The following effective electron mass and band gap of 15 crystals that contain indium come from calculations I ran in SIESTA with PBE+D3. All structures used here had first been relaxed with PBEsol. Unlike the other columns, the mean atomic mass is fixed by the formula. The band gaps here come from PBE+D3, which usually gives values below the measured ones. The calculations do not establish that each of these crystals can be made, and some of them are purely hypothetical.

```
crystal             mean atomic mass (u)  electron mass (mₑ)  band gap (eV)
Al3InO6 (R3)                        29.2               0.362          3.735
Al2GaInO6 (R3)                      33.5               0.292          3.207
AlGa2InO6 (R3)                      37.7               0.244          2.642
AlGa2InO6 (Cm)                      37.7               0.259          2.316
AlGaInN3 (P2_1)                     42.3               0.195          1.862
AlInCdO4 (R3m)                      45.5               0.222          1.038
Al3In2As2P3 (Cm)                    55.3               0.339          1.097
Al3In2As3P2 (Imm2)                  59.7               0.334          1.025
Al3In2As4P (Imm2)                   64.1               0.088          0.981
Al3In2As5 (Imm2)                    68.5               0.073          0.917
ZnIn2Se4 (Aem2)                     87.3               0.109          1.034
ZnIn2Se4 (Ama2)                     87.3               0.107          0.864
Al2GaInSb4 (Cm)                     90.7               0.045          0.536
AlGaIn2Sb4 (I-4)                   101.7               0.023          0.347
AlInHgTe4 (I-4)                    121.8               0.114          1.175
```

Of all entries, Al3InO6 shows the largest effective electron mass (0.362 mₑ) and AlGaIn2Sb4 the smallest (0.023 mₑ). As a rule, a larger band gap goes with a larger effective electron mass in this table, with some exceptions.

AlGaInN3 goes against this. Its band gap is larger than that of Al3In2As3P2 (1.862 eV against 1.025 eV), yet its effective electron mass is smaller (0.195 mₑ against 0.334 mₑ). I find a mean effective electron mass of 0.276 mₑ for the 5 crystals that contain oxygen and of 0.143 mₑ for the remainder. Al3In2As3P2 and ZnIn2Se4 (Aem2) have nearly the same band gap (1.025 eV and 1.034 eV) but clearly different effective electron mass (0.334 mₑ and 0.109 mₑ).